## Table of crystals of space group P3m1 with minimum direct gaps

We calculate minimum direct gaps for 9 crystals of space group P3m1 with HSE06@PBE, running GPAW, and list the results below. The structures come from an earlier relaxation with PBE+D3(BJ), a different method from the one used here. The mean atomic mass follows from the formula of each crystal and is no output of the calculations.

```
crystal      mean atomic mass (u)  minimum direct gap (eV)
WMoTe2Se2                   115.5                    1.768
Sn3Se5S                      87.0                    1.414
Zr3SnSe7S                    81.4                    1.719
Cd2PI                        95.7                    0.807
HfSn3Se6S2                   89.4                    1.560
Ga8Te2Se3S3                  71.6                    0.728
Zn2PI                        72.2                    1.731
HfSnSeS3                     78.7                    2.289
W4SeS7                       86.6                    1.902
```

We find no clear link between the mean atomic mass and the minimum direct gap for these crystals. The mean atomic mass hardly separates Ga8Te2Se3S3 (71.6 u) from Zn2PI (72.2 u). The minimum direct gap does, with 0.728 eV against 1.731 eV.